**Calculated change in volume per atom and distance to the site's neighbours for point defects in crystals that contain cobalt**

This section reports calculated values of the change in volume per atom and distance to the site's neighbours for 9 point defects in crystals that contain cobalt. All calculations were carried out in UPET at the PET-OMat-S level.

\begin{tabular}{lrrrr}
\hline
crystal & crystal structure & defect & change in volume (\%) & mean distance to neighbours (Å) \\
\hline
ScCo2Si2 & I4/mmm & Ni-doped, cell of 25 atoms & 0.1 & 2.276 \\
CoS & NiAs type & Ni-doped, cell of 36 atoms & 0.3 & 2.407 \\
CoP3 & Im-3 & 8.33\% Te & 5.1 & 2.460 \\
YCo5 & P6/mmm & 10\% Zn & 1.8 & 2.472 \\
FeCo & P3m1 & 16.7\% Ni & 1.5 & 2.505 \\
TaAlCo2 & Heusler & W-doped, cell of 32 atoms & -0.4 & 2.542 \\
TiCo3 & Cu3Au type & Zr-doped, cell of 32 atoms & 1.7 & 2.603 \\
AlCo & WC type & Ru-doped, cell of 36 atoms & 0.9 & 2.633 \\
CoGe & P2\_13 & In-doped, cell of 32 atoms & 1.7 & 2.749 \\
\hline
\end{tabular}

Among the entries, CoP3 with 8.33% Te has the largest change in volume per atom, at 5.1 %, and W-doped TaAlCo2 has the smallest change in volume per atom, at -0.4 %. For the crystals considered here, the distance to the site's neighbours and the change in volume per atom vary largely independently of each other.